We calculated the band gaps of 11 crystals of three elements with MN12-SX, using VASP. The table collects the results. The crystal structures were relaxed beforehand with PBEsol, a different method from the one used here. Mean atomic mass is given for reference. It is determined by the formula, not computed.

| crystal | structure | mean atomic mass (u) | band gap (eV) |
|---|---|---|---|
| AgGaS2 | I-42d | 60.43 | 2.2 |
| NaGaS2 | I-42d | 39.21 | 3.7 |
| AlAgTe2 | I-42d | 97.51 | 2.1 |
| GaCuS2 | I-42d | 49.35 | 2.2 |
| Hg3PbTe4 | P-43m | 164.92 | 0.4 |
| NaAlTe2 | I-42d | 76.29 | 3.1 |
| ZnGeH6 | R-3 | 18.01 | 0.0 |
| HgGeH6 | Fm-3m | 34.91 | 0.0 |
| Cd3PbTe4 | P-43m | 131.85 | 1.1 |
| MgGeH6 | R-3 | 12.87 | 1.4 |
| AlAuTe2 | I-42d | 119.79 | 1.2 |

No clear link between the mean atomic mass and the band gap shows up in these rows. If we group by whether the crystals contain sulfur, the 3 that do average 2.7 eV in band gap, and the others 1.2 eV.